For 8 films that contain chlorine, the table gives the electron affinity, ionisation energy and minimum direct gap as calculated with HSE06@PBE in GPAW 26.7.0. The structures used here are those relaxed with PBEsol.

| crystal | crystal structure | film | electron affinity (eV) | ionisation energy (eV) | minimum direct gap (eV) |
|---|---|---|---|---|---|
| CdBiS2Cl(001) | Pnma | 12.5 Å | 3.80 | 5.70 | 1.90 |
| Li5BrCl4(010) | Immm | 5.1 Å | 1.16 | 7.12 | 5.96 |
| K2BrCl(11-20) | R-3m | 6.8 Å | 1.42 | 6.42 | 5.00 |
| RbK2Cl3(110) | I4/mmm | 12.7 Å | 0.98 | 7.15 | 6.18 |
| NaClO3(001) | P2_1/m | 18.7 Å | 1.06 | 7.85 | 6.81 |
| CsTlICl(110) | P4mm | 13.7 Å | 1.72 | 5.28 | 3.56 |
| Cs2BrClO6(010) | Cm | 6.4 Å | 1.51 | 7.45 | 5.94 |
| Na2CdCl4(010) | Pbam | 5.9 Å | 2.62 | 7.96 | 5.50 |

In the table, Na2CdCl4(010) has the highest ionisation energy, at 7.96 eV, and CsTlICl(110) has the lowest ionisation energy, at 5.28 eV. The ionisation energy and the minimum direct gap tend to rise together. Na2CdCl4(010) and RbK2Cl3(110) run against this tendency. Na2CdCl4(010) has the higher ionisation energy, 7.96 eV against 7.15 eV, but its minimum direct gap, 5.50 eV, is smaller than the 6.18 eV of RbK2Cl3(110).